Below are densities of states near the Fermi level of 9 crystals of space group Pm. None of the values is measured. They were computed in VASP 6.6.1 with PBE. Mean atomic mass comes from the chemical formula, not from the calculations.

| crystal | mean atomic mass (u) | DOS within 0.2 eV of the Fermi level (states/eV per atom) |
|---|---|---|
| Al3Ga3Ni2Pt2 | 79.77 | 0.227 |
| Ni2PdIrSi4 | 66.05 | 0.258 |
| Ga2Au2SeS3 | 88.57 | 0.261 |
| In3Ag2AuSn2 | 124.32 | 0.352 |
| SiGe3Pb4 | 134.35 | 0.366 |
| GeSn2Pb4C | 143.86 | 0.393 |
| ZrTi2PtSi4 | 61.80 | 0.448 |
| Ti4B3C | 29.49 | 0.468 |
| VPtSiGe | 86.68 | 0.637 |

The highest density of states near the Fermi level belongs to VPtSiGe, at 0.637 states/eV per atom. The lowest belongs to Al3Ga3Ni2Pt2, at 0.227 states/eV per atom. Knowing the mean atomic mass of a crystal here says little about its density of states near the Fermi level.